Given: the band gap and electron affinity of 8 sheets that contain sulfur, as calculated with PBE+D3(BJ) in GPAW.

```
crystal                       form  band gap (eV)  electron affinity (eV)
ZnPS3                     3 layers          2.093                   3.909
GaS      parallel, S over a hollow          2.082                   3.894
MoS2            parallel, S over S          1.545                   4.159
SnS2            parallel, S over S          1.504                   5.235
GaInSeS    turned 180°, Se over Ga          1.205                   4.673
ZrS2         turned 180°, S over S          0.944                   5.441
ZrSn3S8               single layer          0.757                   5.830
ScInS3                single layer          0.745                   5.776
```

As a tendency, the electron affinity is smaller where the band gap is larger. ZnPS3 and GaS go against it. Although the band gap of ZnPS3 (2.093 eV) is larger than that of GaS (2.082 eV), its electron affinity (3.909 eV) is larger than the 3.894 eV of GaS. The band gap ranges from 0.745 eV for ScInS3 to 2.093 eV for ZnPS3.